## Crystals of space group R-3: Young's modulus, formation energy and elastic constant C13

We calculated the Young's modulus, formation energy and elastic constant C13 of 11 crystals of space group R-3. The method was PET-OMAD-S, and the program was UPET 0.3.1. The mean atomic mass in the table comes from the formula alone. No calculation was needed for it.

```
crystal      mean atomic mass (u)  Young's modulus (GPa)  formation energy (eV/atom)  C13 (GPa)
CuAg5Sn6                      110                  42.16                        0.01      50.86
Sb3Se8                         91                  39.65                       -0.06      28.37
LiW6Se8                       116                  66.25                       -0.45      47.21
NbAl10W                        46                 212.71                       -0.20      73.65
TaNbAl10                       45                 193.71                       -0.21      65.79
AlInSe3                        76                  68.48                       -0.63      45.06
Li2TaNbSe6                     76                  82.06                       -0.76      38.27
ZrTiTa12                      165                  69.01                        0.03     141.82
AlInS3                         48                  94.82                       -0.83      54.24
CuAg3Au2Sn6                   124                  56.34                       -0.08      53.27
AlInTe3                       105                  34.06                       -0.27      35.75
```

The elastic constant C13 of ZrTiTa12 is the highest in this set, at 141.82 GPa. At the other end, Sb3Se8 has an elastic constant C13 of 28.37 GPa. There is a tendency for Young's modulus and elastic constant C13 to move in the same direction. Crystals with a higher Young's modulus mostly show a higher elastic constant C13.

An example against the trend is Li2TaNbSe6. Its Young's modulus of 82.06 GPa exceeds the 56.34 GPa of CuAg3Au2Sn6. Its elastic constant C13 of 38.27 GPa is nonetheless lower than that of CuAg3Au2Sn6, which is 53.27 GPa. The tendency also fails for TaNbAl10 compared with ZrTiTa12. The Young's modulus is 193.71 GPa for TaNbAl10 and 69.01 GPa for ZrTiTa12, so TaNbAl10 has the higher Young's modulus. The elastic constant C13 is 65.79 GPa for TaNbAl10 and 141.82 GPa for ZrTiTa12, so that of TaNbAl10 is lower. Consider AlInS3 54.24 GPa, AlInSe3 45.06 GPa, AlInTe3 35.75 GPa. Here one element is replaced by the next one down its group, and the elastic constant C13 decreases every time. Of the crystals listed, 3 contain tantalum. These have a mean elastic constant C13 of 81.96 GPa, compared with 48.55 GPa for the remainder. The Young's modulus of AlInSe3 (68.48 GPa) is close to that of ZrTiTa12 (69.01 GPa). The elastic constant C13, however, is 45.06 GPa for AlInSe3 and 141.82 GPa for ZrTiTa12.